# Films with (101) faces, calculated surface energy and mean nearest-neighbour distance

The table lists surface energy and mean nearest-neighbour distance for 11 films with (101) faces, calculated with EAM in LAMMPS.

| crystal | crystal structure | film | surface energy (J/m²) | mean nearest-neighbour distance (Å) |
|---|---|---|---|---|
| TiAu4(101) | I4/m | 16.9 Å | 1.17 | 2.82 |
| AgAu(101) | P4/mmm | 14.1 Å | 0.95 | 2.79 |
| Ta3WMo2(101) | P4/mmm | 12.1 Å | 2.57 | 2.75 |
| WMo8(101) | I4/mmm | 8.9 Å | 2.57 | 2.69 |
| PdPt(101) | P4/mmm | 9.0 Å | 1.90 | 2.66 |
| TiCu(101) | P4/nmm | 13.8 Å | 1.65 | 2.60 |
| Al3Cu2(101) | I4/mmm | 10.9 Å | 1.39 | 2.55 |
| Ta2Ni(101) | I4/mcm | 5.8 Å | 2.30 | 2.55 |
| Al2Cu(101) | I4/mcm | 9.4 Å | 1.22 | 2.51 |
| CoMo2(101) | I4/mcm | 7.4 Å | 2.26 | 2.50 |
| FeNi(101) | P4/mmm | 10.1 Å | 1.76 | 2.43 |

The largest mean nearest-neighbour distance is found for TiAu4(101) and the smallest mean nearest-neighbour distance for FeNi(101), at 2.82 Å and 2.43 Å. The surface energy and the mean nearest-neighbour distance show no clear relation in this table.